Results for crystals of space group Cmc2_1: volume per atom and Young's modulus

This table covers 17 crystals of space group Cmc2_1. Their volume per atom and Young's modulus come from MACE-MPA-0+D3(BJ) calculations run in MACE 0.3.16.

```
crystal    volume per atom (Å³)  Young's modulus (GPa)
In3As2P                    27.7                  65.85
Hf2GeN2O3                  13.2                 173.02
Ge2N2O                     13.8                 129.11
Li2SnS3                    21.3                  40.69
Zn3Te2S                    25.1                  55.90
Na2GeS3                    24.4                  30.88
GeSb2O5                    14.5                  72.28
Li2AgI3                    32.4                  10.65
MgZnCdO3                   13.3                  79.98
RbNaS3                     26.9                  23.93
Zn2CdTe3                   30.7                  45.90
Si2N2O                     11.9                 208.96
In3SbAs2                   30.5                  50.96
RbKS3                      28.6                  25.59
Ti2N2O                     16.0                  55.85
Mg2CdSeS2                  24.5                  41.42
Li2GeS3                    19.7                  41.50
```

In most pairs, the crystal with the larger volume per atom has the lower Young's modulus. The tendency fails for In3As2P and Li2SnS3. Although In3As2P has the larger volume per atom, 27.7 Å³ against 21.3 Å³, its Young's modulus of 65.85 GPa is higher than the 40.69 GPa of Li2SnS3. Whether every one of these crystals can be made is not settled by such calculations. Some are known only on paper.